The table lists the formation energy and lattice parameter c of 10 crystals of space group I-42m, calculated with r2SCAN-L in VASP. Whether every one of these crystals can actually be made is not settled by such calculations. Some exist only on paper.

```json
[
  {"crystal": "Li3NbO4", "formation energy (eV/atom)": -2.5514, "c (Å)": 8.889},
  {"crystal": "Li3VO4", "formation energy (eV/atom)": -2.5075, "c (Å)": 8.688},
  {"crystal": "Li3PO4", "formation energy (eV/atom)": -2.4760, "c (Å)": 8.214},
  {"crystal": "Li3BiO4", "formation energy (eV/atom)": -1.6320, "c (Å)": 8.975},
  {"crystal": "AlCd2AgS4", "formation energy (eV/atom)": -0.8453, "c (Å)": 10.962},
  {"crystal": "Ga2CdSnAs4", "formation energy (eV/atom)": -0.2749, "c (Å)": 11.841},
  {"crystal": "Ga2CdGeAs4", "formation energy (eV/atom)": -0.2600, "c (Å)": 11.413},
  {"crystal": "CdCu2GeTe4", "formation energy (eV/atom)": -0.2142, "c (Å)": 12.027},
  {"crystal": "Ga2CdPbAs4", "formation energy (eV/atom)": -0.2014, "c (Å)": 12.092},
  {"crystal": "CdAg2GeTe4", "formation energy (eV/atom)": -0.1920, "c (Å)": 12.841}
]
```

At −0.1920 eV/atom, the formation energy of CdAg2GeTe4 is the highest in the table. At −2.5514 eV/atom, that of Li3NbO4 is the lowest. On the whole, the lattice parameter c is larger where the formation energy is higher.

One exception is Li3PO4 compared with Li3NbO4: a higher formation energy (−2.4760 eV/atom against −2.5514 eV/atom), but a smaller lattice parameter c (8.214 Å against 8.889 Å). Mean formation energy: −0.3313 eV/atom for the 6 crystals that contain cadmium, −2.2917 eV/atom for the others. With one element replaced by the next in its group, the formation energy follows no single direction: Ga2CdGeAs4 −0.2600 eV/atom, Ga2CdSnAs4 −0.2749 eV/atom, Ga2CdPbAs4 −0.2014 eV/atom.